# Calculated gap between filled and empty levels and outward shift of the neighbours for oxygen vacancies

This table covers 16 oxygen vacancies and gives gap between filled and empty levels and outward shift of the neighbours for each. The values come from PBE calculations run in the unnamed code.

| crystal | crystal structure | defect | gap between filled and empty levels (eV) | mean outward shift of neighbours (Å) |
|---|---|---|---|---|
| AlGaO3 | R32 | O vacancy (site 2 of 2), cell of 39 atoms | 3.09 | -0.1 |
| Al5HO8 | P6_3mc | O vacancy (site 2 of 4), cell of 27 atoms | 2.76 | 0.0 |
| Sc2GaInO6 | R3 | O vacancy (site 1 of 2), cell of 39 atoms | 2.19 | -0.1 |
| InBO3 | R-3c | O vacancy, cell of 39 atoms | 2.07 | -0.1 |
| TiSn3O8 | C222 | O vacancy (site 2 of 3), cell of 35 atoms | 1.84 | -0.1 |
| HfGeO4 | Cmmm | O vacancy (next to 1 Ge and 2 Hf), cell of 23 atoms | 1.78 | -0.1 |
| TaNb2BiO10 | Amm2 | O vacancy (site 2 of 6), cell of 27 atoms | 1.58 | 0.1 |
| InGaZnO4 | R3m | O vacancy (next to 3 Ga), cell of 27 atoms | 1.26 | -0.1 |
| Lu2TaNbO8 | P2 | O vacancy (site 4 of 4), cell of 23 atoms | 0.75 | -0.1 |
| TiO2 | C222_1 | O vacancy (site 1 of 3), cell of 35 atoms | 0.61 | -0.1 |
| Zn5Cd2O7 | R3m | O vacancy (site 6 of 7), cell of 41 atoms | 0.50 | -0.1 |
| Na6MgO4 | P6_3mc | O vacancy (6-fold site), cell of 43 atoms | 0.48 | 0.0 |
| Ba2Sr2RuMoO8 | Amm2 | O vacancy (site 2 of 5), cell of 27 atoms | 0.31 | -0.3 |
| Ti3GeO8 | P2/m | O vacancy (site 4 of 4), cell of 47 atoms | 0.05 | 0.3 |
| Zr2N2O | P2_1/m | O vacancy, cell of 39 atoms | 0.00 | -0.1 |
| YNiO3 | Pnma | O vacancy (5-fold site), cell of 39 atoms | 0.00 | 0.0 |

Across these rows, outward shift of the neighbours and gap between filled and empty levels vary without a clear pattern. Averaged over the 3 crystals that contain gallium, the gap between filled and empty levels is 2.18 eV. Over all other crystals it is 0.98 eV.